Below are the volume per atom and density of 7 crystals that contain arsenic. We calculated them with PBE, using VASP. Mean atomic mass comes from the chemical formula alone. No calculation was needed for it. Measured volumes are usually slightly smaller than those from PBE. Hence the calculated densities are slightly low. Not all of these crystals are known to be makeable. Some exist only on paper, and these calculations do not settle the matter.

| crystal | structure | volume per atom (Å³) | density (g/cm³) | mean atomic mass (u) |
|---|---|---|---|---|
| InAu4As | F-43m | 20.29 | 13.3 | 162.9 |
| Ga3SbAs2 | Cm | 25.81 | 5.2 | 80.1 |
| In4AsP3 | Amm2 | 27.19 | 4.8 | 78.4 |
| Nb2AsP | Cm | 16.82 | 7.2 | 72.9 |
| B8Bi3SbAs4 | I-4m2 | 16.92 | 7.0 | 70.9 |
| ScPb2AsO6 | Fm-3m | 12.62 | 8.3 | 63.0 |
| AlGaAsP3 | Imm2 | 22.31 | 3.3 | 44.1 |

- Compare the volume per atom with the density. In most cases the crystal whose volume per atom is larger has the lower density.
- InAu4As is an exception. Its volume per atom is larger than that of Nb2AsP (20.29 Å³ against 16.82 Å³). Yet its density is higher: 13.3 g/cm³ against 7.2 g/cm³.
- Why is InAu4As denser than Nb2AsP, despite more room per atom? Its mean atomic mass is 162.9 u, against 72.9 u. The heavier atoms outweigh the extra volume. Density is simply mass per atom divided by volume per atom.
- The volume per atom ranges from 12.62 Å³ for ScPb2AsO6 to 27.19 Å³ for In4AsP3.